# Crystals of space group P4/mmm and their calculated mean nearest-neighbour distance and elastic constant C33

This table covers 8 crystals of space group P4/mmm. For each crystal it gives the mean nearest-neighbour distance and elastic constant C33. The values come from calculations with PET-MAD-S 1.6, run in UPET 0.3.1.

| crystal | mean nearest-neighbour distance (Å) | C33 (GPa) |
|---|---|---|
| GaBi | 3.29 | 48.77 |
| LiBi | 3.19 | 45.19 |
| SnPbTeS | 3.09 | 110.54 |
| BaAl4Si3 | 2.67 | 67.33 |
| ZnHgS2 | 2.65 | 120.12 |
| Ba2ZrPbO6 | 2.28 | 272.84 |
| Li5GaTeN2 | 2.11 | 164.73 |
| GePbB12 | 1.87 | 363.39 |

As a rule, a larger mean nearest-neighbour distance goes with a lower elastic constant C33 in this table. GaBi and LiBi form an exception. GaBi has the larger mean nearest-neighbour distance of the two, with 3.29 Å against 3.19 Å. Its elastic constant C33, however, is higher, with 48.77 GPa against 45.19 GPa.

Of the crystals in the table, 3 contain lead. For these, the elastic constant C33 averages 248.92 GPa. For the rest, it averages 89.23 GPa. GePbB12 has the highest elastic constant C33 in the table, at 363.39 GPa. LiBi has the lowest, at 45.19 GPa.